### Crystals that contain oxygen: computed band gaps

Below you will find band gaps of 13 crystals that contain oxygen. The numbers come from PBE+U calculations run in the unnamed plane-wave code. We did not relax the structures in this step. That had already been done with PBE. The average atomic mass needs no calculation of this kind, since the formula fixes it.

```
crystal           mean atomic mass (u)  band gap (eV)
Ba2CaMoO6 (I4/m)                  50.7           2.26
Ba2CaTeO6 (I4/m)                  53.8           3.11
MnO (R-3m)                        35.5           1.77
Ba2CaWO6 (I4/m)                   59.5           2.91
Be3CoO4 (Amm2)                    18.7           2.46
HfTiGe2O8 (Immm)                  41.6           1.60
TiGeO4 (Cmmm)                     30.7           1.52
Be3CdO4 (Amm2)                    25.4           2.25
Zr2HfTiO8 (Pm)                    44.7           2.70
Be3CuO4 (Amm2)                    19.3           0.00
MgBe3O4 (Amm2)                    14.4           5.27
Be3HgO4 (Amm2)                    36.5           1.22
HfGeO4 (Cmmm)                     52.5           1.54
```

The largest band gap in the table belongs to MgBe3O4, at 5.27 eV, and the smallest to Be3CuO4, at 0.00 eV. Knowing the mean atomic mass of a crystal here tells you little about its band gap.